For 8 point defects in crystals that contain chlorine we computed the outward shift of the neighbours and maximum atomic spin moment with PBE+D3(BJ) in GPAW, and the results are collected in the table.

```json
[
  {"crystal": "MnCl2", "crystal structure": "P4_2/nmc", "defect": "Mn vacancy, cell of 23 atoms", "mean outward shift of neighbours (Å)": 0.19, "max. spin moment of an atom (μB)": 4.19},
  {"crystal": "HfTiCl8", "crystal structure": "P2", "defect": "Cl vacancy (site 3 of 4), cell of 29 atoms", "mean outward shift of neighbours (Å)": 0.42, "max. spin moment of an atom (μB)": 0.69},
  {"crystal": "NbSbI4Cl4", "crystal structure": "Imm2", "defect": "Nb-on-I antisite (1-fold site), cell of 30 atoms", "mean outward shift of neighbours (Å)": 0.35, "max. spin moment of an atom (μB)": 0.65},
  {"crystal": "TiAsCl", "crystal structure": "P3m1", "defect": "As vacancy, +1% biaxial strain in the (0001) plane, cell of 26 atoms", "mean outward shift of neighbours (Å)": 0.38, "max. spin moment of an atom (μB)": 0.47},
  {"crystal": "NbS2Cl2", "crystal structure": "C2/m", "defect": "S-on-Cl antisite, cell of 30 atoms", "mean outward shift of neighbours (Å)": -0.07, "max. spin moment of an atom (μB)": 0.32},
  {"crystal": "Al2Se2BrCl", "crystal structure": "Pmm2", "defect": "Al vacancy (next to 2 Cl and 4 Se), −1.2% biaxial strain in the (001) plane, cell of 23 atoms", "mean outward shift of neighbours (Å)": -0.02, "max. spin moment of an atom (μB)": 0.18},
  {"crystal": "MgZnCl4", "crystal structure": "P2/m", "defect": "Zn vacancy, cell of 23 atoms", "mean outward shift of neighbours (Å)": 0.05, "max. spin moment of an atom (μB)": 0.16},
  {"crystal": "BiSCl", "crystal structure": "Pnma", "defect": "Bi vacancy, cell of 23 atoms", "mean outward shift of neighbours (Å)": -0.51, "max. spin moment of an atom (μB)": 0.13}
]
```

Among these crystals, the Bi vacancy in BiSCl has the smallest outward shift of the neighbours, -0.51 Å, while the Cl vacancy in HfTiCl8 has the largest outward shift of the neighbours, 0.42 Å. The outward shift of the neighbours and the maximum atomic spin moment broadly move together here. Where the outward shift of the neighbours is larger, the maximum atomic spin moment is mostly larger too. Compare the As vacancy in TiAsCl with the Mn vacancy in MnCl2. Although the As vacancy in TiAsCl has a larger outward shift of the neighbours (0.38 Å versus 0.19 Å), its maximum atomic spin moment is smaller (0.47 μB versus 4.19 μB).